**Crystals that contain oxygen: volume per atom and electronic permittivity**

The following 7 crystals that contain oxygen were calculated with r2SCAN in the unnamed plane-wave code, and the table gives their volume per atom and electronic permittivity.

\begin{tabular}{lrrr}
\hline
crystal & structure & volume per atom (Å³) & electronic relative permittivity \\
\hline
Ca4As2O & I4/mmm & 22.6 & 6.92 \\
HfTiO4 & P4/mmm & 10.0 & 6.89 \\
BaSrZrPdO6 & F-43m & 13.4 & 6.10 \\
SnO2 & rutile & 12.1 & 4.12 \\
SnO2 & Pbca & 12.6 & 4.02 \\
GeO2 & rutile & 9.3 & 4.01 \\
Sr3CaO4 & Pm-3m & 16.4 & 3.53 \\
\hline
\end{tabular}

Sorting the crystals by volume per atom gives no systematic ordering of the electronic permittivity. Of the crystals listed, Ca4As2O has the largest volume per atom, at 22.6 Å³, and GeO2 the smallest, at 9.3 Å³.